### Values of density and volume per atom calculated for crystals that contain bismuth

The 12 crystals that contain bismuth in the table were treated with MACE-MPA-0 in MACE, and their density and volume per atom are given as calculated. The mean atomic mass requires no calculation, since the formula alone fixes it.

| crystal | mean atomic mass (u) | density (g/cm³) | volume per atom (Å³) |
|---|---|---|---|
| In4Bi3Sb (P-43m) | 151.00 | 6.522 | 38.4 |
| BiSbSe3 (Pmc2_1) | 113.53 | 6.207 | 30.4 |
| GeSnBi2Sb2Se8 (P2) | 106.04 | 5.998 | 29.4 |
| CaMnBi2 (P4/nmm) | 128.24 | 7.581 | 28.1 |
| ZnSiBi2 (P4/mmm) | 127.86 | 8.741 | 24.3 |
| Bi3SbAsClO4 (Cm) | 92.31 | 7.830 | 19.6 |
| TaGe2BiO6 (Amm2) | 63.12 | 6.534 | 16.0 |
| TaBiP4O10 (Pc) | 42.11 | 4.542 | 15.4 |
| BiVO4 (I4_1/amd) | 53.99 | 6.054 | 14.8 |
| ScBiO3 (Cc) | 60.39 | 7.008 | 14.3 |
| NaRu2BiO6 (P4mm) | 53.01 | 6.902 | 12.8 |
| Li7BiO6 (R3) | 25.25 | 4.067 | 10.3 |

Among these crystals, the volume per atom is largest for In4Bi3Sb (38.4 Å³) and smallest for Li7BiO6 (10.3 Å³). Crystals with a larger volume per atom tend to have a higher mean atomic mass as well.

BiSbSe3 is an exception: its volume per atom is larger than that of CaMnBi2 (30.4 Å³ against 28.1 Å³), yet its mean atomic mass is lower (113.53 u against 128.24 u). GeSnBi2Sb2Se8 and ZnSiBi2 also break the trend: the volume per atom of GeSnBi2Sb2Se8 is larger, at 29.4 Å³ compared with 24.3 Å³, yet its mean atomic mass is lower, at 106.04 u compared with 127.86 u. A mean volume per atom of 14.7 Å³ is found for the 7 crystals that contain oxygen, compared with 30.1 Å³ for all others.